**Films with (0001) faces: surface energy, mean nearest-neighbour distance, density of states near the Fermi level and work function**

For 6 films with (0001) faces, we compute the surface energy, mean nearest-neighbour distance, density of states near the Fermi level and work function with LDA, using GPAW, and collect the results in the table below.

| crystal | crystal structure | film | surface energy (J/m²) | mean nearest-neighbour distance (Å) | DOS within 0.2 eV of the Fermi level (states/eV per atom) | work function (eV) |
|---|---|---|---|---|---|---|
| BaPb3(0001) | R-3m | 14.2 Å | 0.51 | 3.32 | 0.44 | 3.44 |
| Hf(0001) | P6/mmm | 13.1 Å | 1.94 | 2.84 | 0.73 | 3.49 |
| In3Ni2(0001) | P-3m1 | 10.5 Å | 1.33 | 2.58 | 0.44 | 4.38 |
| TaSi2(0001) | P6_222 | 8.7 Å | 2.68 | 2.56 | 0.72 | 4.41 |
| Cu3Sn(0001) | P6_3/mmc | 4.2 Å | 1.26 | 2.54 | 0.47 | 4.78 |
| Mn3Ga(0001) | P6_3/mmc | 4.0 Å | 2.06 | 2.33 | 1.18 | 5.16 |

At 2.68 J/m², the surface energy of TaSi2(0001) is the highest surface energy in the table. The lowest surface energy belongs to BaPb3(0001), with 0.51 J/m². Crystals with a higher surface energy tend to have a higher density of states near the Fermi level as well. In3Ni2(0001) does not follow this trend. Its surface energy is higher than that of Cu3Sn(0001) (1.33 J/m² against 1.26 J/m²), but its density of states near the Fermi level is lower (0.44 states/eV per atom against 0.47 states/eV per atom).